Calculated maximum zone-centre phonon frequency without LO shift and lattice parameter c of crystals of space group Cmc2_1 that contain nitrogen

Given below: maximum zone-centre phonon frequency without LO shift and lattice parameter c of 7 crystals of space group Cmc2_1 that contain nitrogen. All values were calculated with PBEsol, using the unnamed code.

```json
[
  {"crystal": "Ga3SbN2", "max. phonon at Γ, no LO shift (cm⁻¹)": 577.96, "c (Å)": 5.71},
  {"crystal": "Ga3AsN2", "max. phonon at Γ, no LO shift (cm⁻¹)": 597.48, "c (Å)": 5.59},
  {"crystal": "Ga3PN2", "max. phonon at Γ, no LO shift (cm⁻¹)": 607.84, "c (Å)": 5.53},
  {"crystal": "TaZn2N3", "max. phonon at Γ, no LO shift (cm⁻¹)": 829.00, "c (Å)": 5.37},
  {"crystal": "TaNbN2", "max. phonon at Γ, no LO shift (cm⁻¹)": 583.86, "c (Å)": 5.08},
  {"crystal": "Mg2PN3", "max. phonon at Γ, no LO shift (cm⁻¹)": 984.76, "c (Å)": 4.71},
  {"crystal": "B2SbN3", "max. phonon at Γ, no LO shift (cm⁻¹)": 1074.22, "c (Å)": 4.22}
]
```

Maximum zone-centre phonon frequency without LO shift: maximum 1074.22 cm⁻¹ (B2SbN3), minimum 577.96 cm⁻¹ (Ga3SbN2). The maximum zone-centre phonon frequency without LO shift tends to be lower where the lattice parameter c is larger. Counterexample: Ga3PN2 and TaNbN2. Lattice parameter c: 5.53 Å and 5.08 Å. Maximum zone-centre phonon frequency without LO shift: 607.84 cm⁻¹ and 583.86 cm⁻¹. So Ga3PN2 has the larger lattice parameter c and yet the higher maximum zone-centre phonon frequency without LO shift.